**Crystals of space group Pm-3m that contain selenium: density, lattice parameter a and band gap from calculation**

Listed here are 8 crystals of space group Pm-3m that contain selenium together with their density, lattice parameter a and band gap, which were obtained from LAK calculations in VASP.

```
crystal   density (g/cm³)  a (Å)  band gap (eV)
Pb4TeSe3              7.5  6.415            1.0
Pb4Te3Se              7.4  6.608            0.8
Ba4TeSe3              4.8  6.835            2.4
Ba4Se3S               4.6  6.658            2.6
Sr4Se3S               4.2  6.264            2.9
Mg4Se3O               4.0  5.273            2.2
Sr4SeS3               3.8  6.142            3.1
Mg4SeO3               3.7  4.655            4.2
```

There is a general tendency for the band gap to be smaller where the density is higher. Compared with Mg4Se3O, Ba4Se3S has a higher density (4.6 g/cm³ vs. 4.0 g/cm³) and still a larger band gap (2.6 eV vs. 2.2 eV), contrary to the trend.